Crystals with the cubic Laves structure that contain platinum: transverse speed of sound, elastic constant C12, mean nearest-neighbour distance and elastic constant C44

For 9 crystals with the cubic Laves structure that contain platinum, we collect here the transverse speed of sound, elastic constant C12, mean nearest-neighbour distance and elastic constant C44 as obtained from PET-OMAD-S calculations carried out in UPET.

```
crystal  transverse speed of sound (km/s)  C12 (GPa)  mean nearest-neighbour distance (Å)  C44 (GPa)
ScPt2                                 2.5      145.7                               2.7747        112
LiPt2                                 2.5      119.3                               2.7456        104
NaPt2                                 2.4       99.3                               2.7960         88
MgPt2                                 2.4      138.8                               2.7667         99
Cu2Pt                                 2.1      171.3                               2.4967         78
LaPt2                                 1.9      115.8                               2.9077         67
BaPt2                                 1.8       89.4                               2.9572         50
CdPt2                                 1.7      165.2                               2.7813         68
InPt2                                 1.5      154.2                               2.8056         60
```

The mean nearest-neighbour distance ranges from 2.4967 Å for Cu2Pt to 2.9572 Å for BaPt2. Crystals with a larger mean nearest-neighbour distance tend to have a lower elastic constant C44. Not every pair follows this pattern. Although ScPt2 has a larger mean nearest-neighbour distance than Cu2Pt, 2.7747 Å versus 2.4967 Å, its elastic constant C44 of 112 GPa is higher than that of Cu2Pt, which is 78 GPa. Although the mean nearest-neighbour distance of ScPt2 (2.7747 Å) is close to that of CdPt2 (2.7813 Å), the elastic constant C44 is quite different: 112 GPa for ScPt2 against 68 GPa for CdPt2.